**Computed transverse speed of sound, static permittivity, elastic constant C44 and electronic permittivity in crystals of space group R3**

We calculated the transverse speed of sound, static permittivity, elastic constant C44 and electronic permittivity of 8 crystals of space group R3 with PBEsol in VASP and give the results in the table.

```
crystal     transverse speed of sound (km/s)  static relative permittivity  C44 (GPa)  electronic relative permittivity
ScAlGa2S6                                2.9                          24.4       27.9                               9.6
LuYAl2O6                                 3.7                          16.8       79.7                               4.0
YGa2InO6                                 3.3                          16.2       63.2                               4.6
Li7VO6                                   4.4                          25.7       72.5                               4.6
Al3BiO6                                  3.9                          21.1       82.8                               4.8
Cd2SiGeO6                                3.1                          12.8       36.4                               4.4
LiTaNbAgO6                               2.8                          53.8       46.7                               6.2
ScGa2BiO6                                3.0                          26.4       59.3                               5.6
```

The transverse speed of sound ranges from 2.8 km/s for LiTaNbAgO6 up to 4.4 km/s for Li7VO6. On the whole, the elastic constant C44 rises with the transverse speed of sound: where the transverse speed of sound is higher, the elastic constant C44 tends to be higher too. One case against the tendency: ScAlGa2S6 has a transverse speed of sound of 2.9 km/s and LiTaNbAgO6 one of 2.8 km/s, but the elastic constant C44 of ScAlGa2S6 (27.9 GPa) is lower than that of LiTaNbAgO6 (46.7 GPa). Taking only the 3 crystals that contain gallium, the mean transverse speed of sound comes to 3.1 km/s, against 3.6 km/s for the remaining ones.